Crystals of space group R-3: elastic constant C12 and density

The table below lists the elastic constant C12 and density of 11 crystals of space group R-3, calculated with PBEsol in VASP 6.6.1.

| crystal | C12 (GPa) | density (g/cm³) |
|---|---|---|
| GaInO3 | 159.8 | 6.90 |
| CdSnO3 | 138.1 | 7.10 |
| La2HfPbO6 | 111.3 | 7.94 |
| CaPbO3 | 109.0 | 6.80 |
| La2ZrPbO6 | 108.6 | 6.92 |
| La2SnPbO6 | 104.9 | 7.32 |
| InAgGe2O6 | 90.8 | 5.63 |
| Mg6TeSeO12 | 89.0 | 4.22 |
| CaPbC2O6 | 64.6 | 4.58 |
| C | 34.1 | 3.59 |
| LiBiBr6 | 12.1 | 5.08 |

GaInO3 has the highest elastic constant C12 in the table, 159.8 GPa, and LiBiBr6 the lowest, 12.1 GPa. As a rule, the elastic constant C12 tends to be higher where the density is higher. An example that does not fit is La2SnPbO6, whose density (7.32 g/cm³) is higher than that of GaInO3 (6.90 g/cm³), although its elastic constant C12 (104.9 GPa) is lower than that of GaInO3 (159.8 GPa). Likewise, LiBiBr6 has a higher density than Mg6TeSeO12, at 5.08 g/cm³ compared with 4.22 g/cm³, and still its elastic constant C12 is lower, with 12.1 GPa for LiBiBr6 against 89.0 GPa for Mg6TeSeO12. These results say nothing about whether every crystal listed can actually be made. Some of them exist only on paper.